Below are the defect formation energy, outward shift of the neighbours and maximum shift of a host atom of 11 point defects in crystals that contain nitrogen. Each value comes from a rev-vdW-DF2 calculation carried out in VASP.

| crystal | crystal structure | defect | defect formation energy (eV) | mean outward shift of neighbours (Å) | max. shift of a host atom (Å) |
|---|---|---|---|---|---|
| ScB7N8 | Cm | N vacancy (site 4 of 8), cell of 47 atoms | 5.99 | 0.030 | 0.9 |
| MnC2S2N2 | P-1 | S vacancy, cell of 27 atoms | 1.45 | -0.237 | 0.7 |
| ReNCl4 | I4 | N vacancy, cell of 23 atoms | 0.12 | 0.503 | 0.5 |
| Al2PN | R3m | P vacancy, cell of 51 atoms | 1.25 | -0.220 | 0.4 |
| AlB3N4 | Pm | N vacancy (site 1 of 4), cell of 31 atoms | 6.58 | 0.124 | 0.4 |
| AlB2N3 | Cm | Al-on-B antisite, cell of 36 atoms | 1.08 | 0.196 | 0.3 |
| AgNO2 | Imm2 | Ag vacancy, cell of 31 atoms | 0.79 | 0.058 | 0.3 |
| BSbN2 | P-3m1 | N vacancy (next to 3 B), cell of 31 atoms | 6.10 | 0.213 | 0.2 |
| GaBSbN | R3m | B vacancy, cell of 27 atoms | -0.34 | 0.136 | 0.2 |
| BN | P-6m2 | B vacancy (site 1 of 2), cell of 35 atoms | 9.97 | 0.108 | 0.1 |
| Al2GaBN4 | Pm | N vacancy (next to 4 Al), cell of 31 atoms | 5.54 | -0.010 | 0.1 |

Among these crystals, the B vacancy in GaBSbN has the lowest defect formation energy, -0.34 eV, and the B vacancy in BN the highest, 9.97 eV. In this table, the outward shift of the neighbours and the defect formation energy show no clear relation to each other. The mean defect formation energy is 4.99 eV for the 7 crystals that contain boron and 0.90 eV for those that do not. All defects considered here are neutral, with energies given for atoms exchanged with the pure elements.